The densities of states near the Fermi level of crystals that contain copper

This table collects calculated densities of states near the Fermi level for 7 crystals that contain copper. The calculations were carried out in Quantum ESPRESSO 7.5 with WC. The geometries come from an earlier relaxation with PBEsol. The mean atomic mass in the table is not a calculated result, as it follows directly from the chemical formula.

```
crystal,structure,DOS within 0.2 eV of the Fermi level (states/eV per atom),mean atomic mass (u)
CuSn4,Ccce,0.43,107.7
CuAgPdSn,Pm,0.36,99.1
AlCuPtRh,F-43m,0.70,97.1
TiNbCu3,I4mm,0.61,66.3
Co2NiCu2,Immm,0.93,60.7
TiCu,P4/nmm,0.60,55.7
MgCu3O4,P3m1,0.93,34.9
```

There is a general tendency for the mean atomic mass to be lower where the density of states near the Fermi level is higher. AlCuPtRh goes against this. Its density of states near the Fermi level is higher than that of TiCu (0.70 states/eV per atom against 0.60 states/eV per atom), yet its mean atomic mass is higher (97.1 u against 55.7 u).